# Calculated band gap, layer spacing and mean nearest-neighbour distance of sheets that contain boron

The band gap, layer spacing and mean nearest-neighbour distance of 6 sheets that contain boron were calculated with rev-vdW-DF2 in Quantum ESPRESSO and are listed below.

| crystal | form | band gap (eV) | layer spacing (Å) | mean nearest-neighbour distance (Å) |
|---|---|---|---|---|
| BP | 4 layers | 0.68 | 3.5998 | 1.855 |
| BSb | parallel, Sb over Sb | 0.00 | 4.5326 | 2.150 |
| B2TeC | 2 layers | 0.00 | 6.3298 | 1.803 |
| BN | turned 180°, B over B | 4.13 | 3.3211 | 1.450 |
| BAs | 3 layers | 0.74 | 3.7568 | 1.946 |
| NbBSe | 2 layers | 0.00 | 9.9786 | 2.301 |

Crystals with a larger mean nearest-neighbour distance mostly have a larger layer spacing as well. BAs and B2TeC go against this. BAs has the larger mean nearest-neighbour distance (1.946 Å against 1.803 Å), yet its layer spacing is smaller: 3.7568 Å against 6.3298 Å. Of all entries, NbBSe has the largest mean nearest-neighbour distance and BN the smallest: 2.301 Å and 1.450 Å.